For 10 crystals of space group Im-3m, the table gives the volume per atom and formation energy as calculated with MACE-MPA-0 in MACE 0.3.16.

| crystal | volume per atom (Å³) | formation energy (eV/atom) |
|---|---|---|
| Al7Pt3 | 16.844 | -0.76 |
| TiW7 | 16.014 | -0.08 |
| Ba4Hf3NbO12 | 14.761 | -3.37 |
| Al7Ni3 | 14.684 | -0.45 |
| Mn3AlPt4 | 14.933 | -0.55 |
| Al7Pd3 | 16.816 | -0.54 |
| Ga4Fe | 16.700 | -0.22 |
| La3YAl4O12 | 10.902 | -3.43 |
| Fe5Ni3 | 11.725 | 0.04 |
| Ti4Al6Co7 | 13.455 | -0.36 |

No clear connection between the volume per atom and the formation energy can be seen here. The formation energy decreases at every step along Al7Ni3 -0.45 eV/atom, Al7Pd3 -0.54 eV/atom, Al7Pt3 -0.76 eV/atom, where only one element changes down a group. Compare Ba4Hf3NbO12 and Al7Ni3: volume per atom 14.761 Å³ and 14.684 Å³, formation energy -3.37 eV/atom and -0.45 eV/atom. The first pair is close, the second is not. The highest formation energy belongs to Fe5Ni3 (0.04 eV/atom), the lowest formation energy to La3YAl4O12 (-3.43 eV/atom).